Below are 20 crystals of space group P6/mmm that contain selenium with their volume per atom and density. The values come from calculations with PBE, run in VASP. Mean atomic mass is fixed by the formula. It is not an output of the calculations.

| crystal | mean atomic mass (u) | volume per atom (Å³) | density (g/cm³) |
|---|---|---|---|
| Pt2SeS | 125 | 22.62 | 9.20 |
| ZrHfSe4 | 98 | 20.32 | 7.98 |
| GaBiSe4 | 99 | 24.58 | 6.70 |
| Sb5Se | 115 | 29.32 | 6.49 |
| As2Se | 76 | 20.64 | 6.14 |
| Cd4Se | 106 | 28.78 | 6.10 |
| Zn2Se | 70 | 19.58 | 5.93 |
| InSe | 97 | 28.15 | 5.72 |
| Si2Sb5Se | 93 | 27.91 | 5.53 |
| Ga2AsSe4 | 76 | 22.94 | 5.48 |
| SiSbSe | 76 | 23.13 | 5.48 |
| Ca2PbSe3 | 87 | 30.73 | 4.72 |
| Sb3Se2 | 105 | 38.56 | 4.51 |
| ScSbSe3 | 81 | 31.68 | 4.23 |
| CdCo2Se3 | 78 | 31.29 | 4.13 |
| ZnBe4Se | 30 | 12.26 | 4.07 |
| Cs2BeSe2 | 87 | 38.84 | 3.70 |
| Ga2SeS2 | 57 | 26.35 | 3.56 |
| BeSe5 | 67 | 33.14 | 3.37 |
| ZnBe3Se | 34 | 17.89 | 3.18 |

The density and the mean atomic mass tend to rise together. A higher density mostly goes with a higher mean atomic mass. Compare As2Se and Sb3Se2. As2Se has a higher density, 6.14 g/cm³ against 4.51 g/cm³. Yet its mean atomic mass is lower, 76 u against 105 u. Why is Sb3Se2 less dense than As2Se although its atoms are heavier? Its atoms take more room: 38.56 Å³ against 20.64 Å³. Density is mean atomic mass over volume per atom, so this decides it. The trend likewise fails for Zn2Se and Cs2BeSe2. With 5.93 g/cm³, Zn2Se has a higher density than Cs2BeSe2 at 3.70 g/cm³. But Zn2Se has a lower mean atomic mass: 70 u against 87 u. Cs2BeSe2 has heavier atoms, yet it is less dense than Zn2Se. The reason is that its atoms take up more room. The volume per atom is 38.84 Å³ for Cs2BeSe2 and 19.58 Å³ for Zn2Se. Compare CdCo2Se3 (density 4.13 g/cm³) with ZnBe4Se (density 4.07 g/cm³). The density is nearly the same. The mean atomic mass is not: 78 u against 30 u.